## Calculated density, volume per atom and band gap of crystals of space group Cmc2_1

The density, volume per atom and band gap shown here for 7 crystals of space group Cmc2_1 come from PBEsol calculations run in VASP 6.6.1. Unlike the other columns, the mean atomic mass is simply worked out from each formula.

| crystal | density (g/cm³) | mean atomic mass (u) | volume per atom (Å³) | band gap (eV) |
|---|---|---|---|---|
| Li2AgI3 | 4.3 | 84 | 32.30 | 3.005 |
| MgZn2TeSe2 | 4.8 | 73 | 25.49 | 1.053 |
| Ba2Nb2O7 | 5.9 | 52 | 14.53 | 2.636 |
| MoP2 | 6.1 | 53 | 14.38 | 0.000 |
| Sr2Nb2O7 | 5.2 | 43 | 13.73 | 2.644 |
| Ca2Nb2O7 | 4.4 | 34 | 12.87 | 2.928 |
| AlGaInN3 | 5.7 | 42 | 12.30 | 1.388 |

In most cases, the crystals with a higher density show a smaller band gap. Compare Ba2Nb2O7 with MgZn2TeSe2. Although the density of Ba2Nb2O7 is higher (5.9 g/cm³ against 4.8 g/cm³), its band gap is larger, at 2.636 eV against 1.053 eV. The band gap ranges from 0.000 eV for MoP2 up to 3.005 eV for Li2AgI3.

Band gaps calculated with PBEsol are usually smaller than measured ones.